## Table of net spin moment per atom and density of states near the Fermi level for films that contain iron

All values in the table were calculated with LDA in FLEUR MaX-R8.1 and give the net spin moment per atom and density of states near the Fermi level of 15 films that contain iron. All crystal structures were relaxed beforehand with PBE.

| crystal | crystal structure | film | net moment per atom (μB) | DOS within 0.2 eV of the Fermi level (states/eV per atom) |
|---|---|---|---|---|
| Ti2Fe3Co5(010) | – | 10 Å, Ti at the surface | 1.229 | 1.1 |
| Fe3Pt(111) | Cu3Au type | 6.5 Å | 2.195 | 1.4 |
| Fe2CoPd(110) | P4/mmm | 7.8 Å | 1.929 | 1.0 |
| FeCo2(0001) | CdI2 type | 18.5 Å | 1.853 | 1.4 |
| Fe2CoNi(110) | P4/mmm | 8.2 Å | 1.974 | 0.9 |
| Ti2Fe(001) | – | 12 Å, Fe at the surface | 0.630 | 1.9 |
| Fe2Ag3(001) | – | 10 Å, Fe at the surface | 1.234 | 1.3 |
| Fe3Co5W2(010) | – | 10 Å, W at the surface | 1.225 | 1.4 |
| FeNi(110) | P4/mmm | 8.9 Å | 1.672 | 1.0 |
| FeNi3(111) | Cu3Au type | 6.1 Å | 1.218 | 1.1 |
| Fe5Ni(010) | Cmmm | 18.1 Å | 2.189 | 1.3 |
| KFe2As2(101) | I4/mmm | 7.2 Å | 0.597 | 0.9 |
| Mn2Fe3Co5(010) | – | 10 Å, Mn at the surface | 2.208 | 1.2 |
| FeCo(110) | CsCl type | 10.1 Å | 2.208 | 0.8 |
| Fe2CoCu(110) | Pmmm | 8.3 Å | 1.696 | 1.1 |

For these crystals, density of states near the Fermi level and net spin moment per atom are not clearly related.